## Change in volume per atom, distance to the site's neighbours and maximum gap near the Fermi level across point defects in crystals that contain copper

The following table gives change in volume per atom, distance to the site's neighbours and maximum gap near the Fermi level for 13 point defects in crystals that contain copper. The values were obtained from r2SCAN calculations performed with the unnamed code.

| crystal | crystal structure | defect | change in volume (%) | mean distance to neighbours (Å) | max. gap near the Fermi level (eV) |
|---|---|---|---|---|---|
| InCuSe2 | I-42d | 25% As | -0.107 | 2.6365 | 0.293 |
| Cu2O | Pn-3m | 12.5% Be | -7.500 | 1.5394 | 0.293 |
| Cu2ZnSnSe4 | I-4 | Zr-doped, cell of 40 atoms | -0.012 | 2.5613 | 0.345 |
| Cu2GeO4 | I4_1/amd | S-doped, cell of 28 atoms | 6.178 | 2.1814 | 0.494 |
| Cu3AsS4 | Pmn2_1 | Hg-doped, cell of 32 atoms | 3.422 | 2.5587 | 0.496 |
| CdCuAgSiTe4 | I-4 | V-doped, cell of 40 atoms | 0.282 | 2.5927 | 0.530 |
| GaCuSe2 | I-42d | Hg-doped, cell of 32 atoms | 1.464 | 2.6241 | 0.538 |
| ScInCu2O4 | P-3m1 | Sn-doped, −1% biaxial strain in the (0001) plane, cell of 32 atoms | 0.512 | 2.1054 | 0.569 |
| Cu2ZnSnS4 | I-4 | 20% Si | -1.979 | 2.1679 | 0.659 |
| BaCuSi2P3 | P2_1/m | Ag-doped, cell of 42 atoms | 1.013 | 2.4979 | 0.874 |
| CdCuAgSiS4 | I-4 | Br-doped, cell of 32 atoms | 2.846 | 2.8413 | 1.082 |
| MgCu2SiSe4 | Pmn2_1 | S-doped, cell of 32 atoms | -1.037 | 2.3062 | 1.390 |
| SrCu2SiS4 | I-42m | Ge-doped, cell of 32 atoms | 0.867 | 2.2122 | 1.415 |

Within this set, the maximum gap near the Fermi level shows no consistent dependence on the change in volume per atom.